Using MACE-MPA-0 calculations run in MACE, the transverse speed of sound and longitudinal speed of sound were determined for 14 crystals that contain niobium. The results are shown below.

```
crystal      structure  transverse speed of sound (km/s)  longitudinal speed of sound (km/s)
NbSi3C4           P3m1                             4.780                               8.525
Ta2NbC3          P-3m1                             4.109                               7.278
NbCrN2            R-3m                             3.334                               7.219
TiNbO4          Pca2_1                             3.325                               7.033
ZrNbO4            P2_1                             3.458                               6.606
TaNbN2             P-6                             2.942                               6.603
Ta3Nb3As2P4         Cm                             3.538                               6.229
NbMo              R-3m                             2.790                               6.101
Ti3NbSi2Ge2       Pmmm                             2.926                               5.905
Li4TaNb3O12         R3                             3.332                               5.872
Ta4Nb2C3            Cm                             2.928                               5.795
HfTiNb2Si4         R3m                             3.171                               5.710
TaNbN             P3m1                             2.247                               5.409
Nb2Cd3Sb4        P-43m                             1.592                               3.549
```

The longitudinal speed of sound and the transverse speed of sound broadly rise together. Where the longitudinal speed of sound is higher, the transverse speed of sound is usually higher too. The trend does not hold for every pair. For NbMo the longitudinal speed of sound is 6.101 km/s, higher than the 5.710 km/s of HfTiNb2Si4, but the transverse speed of sound of NbMo is 2.790 km/s, which is lower than the 3.171 km/s found for HfTiNb2Si4. The transverse speed of sound ranges from 1.592 km/s for Nb2Cd3Sb4 to 4.780 km/s for NbSi3C4.